This table holds calculated values, not measured ones: the Poisson's ratio, density, minimum optical phonon frequency and Debye temperature of 9 crystals of space group C2/m, obtained with PET-OMAD-S in UPET.

```json
[
  {"crystal": "GaInS3", "Poisson's ratio": 0.324, "density (g/cm³)": 4.346, "min. optical phonon at Γ (cm⁻¹)": -63.43, "elastic Debye temperature (K)": 283.34},
  {"crystal": "CdCuS2", "Poisson's ratio": 0.363, "density (g/cm³)": 5.361, "min. optical phonon at Γ (cm⁻¹)": 70.61, "elastic Debye temperature (K)": 227.18},
  {"crystal": "Mg2PdPt", "Poisson's ratio": 0.350, "density (g/cm³)": 9.133, "min. optical phonon at Γ (cm⁻¹)": 88.34, "elastic Debye temperature (K)": 271.38},
  {"crystal": "NbSb2", "Poisson's ratio": 0.232, "density (g/cm³)": 8.395, "min. optical phonon at Γ (cm⁻¹)": 97.19, "elastic Debye temperature (K)": 327.64},
  {"crystal": "Ga2O3", "Poisson's ratio": 0.307, "density (g/cm³)": 5.888, "min. optical phonon at Γ (cm⁻¹)": 104.16, "elastic Debye temperature (K)": 533.94},
  {"crystal": "Zr2Hf5N7", "Poisson's ratio": 0.258, "density (g/cm³)": 12.111, "min. optical phonon at Γ (cm⁻¹)": 111.99, "elastic Debye temperature (K)": 515.63},
  {"crystal": "Zr2HfTi3N6", "Poisson's ratio": 0.260, "density (g/cm³)": 7.697, "min. optical phonon at Γ (cm⁻¹)": 128.20, "elastic Debye temperature (K)": 664.84},
  {"crystal": "Ti4Ta3VC8", "Poisson's ratio": 0.243, "density (g/cm³)": 9.009, "min. optical phonon at Γ (cm⁻¹)": 135.97, "elastic Debye temperature (K)": 652.06},
  {"crystal": "Ti6C5", "Poisson's ratio": 0.189, "density (g/cm³)": 4.824, "min. optical phonon at Γ (cm⁻¹)": 266.17, "elastic Debye temperature (K)": 826.38}
]
```

Knowing the minimum optical phonon frequency of a crystal in this table tells me little about its density.

Where you see a negative phonon frequency in the table, read it as an imaginary frequency. It shows that the structure is not stable in this form.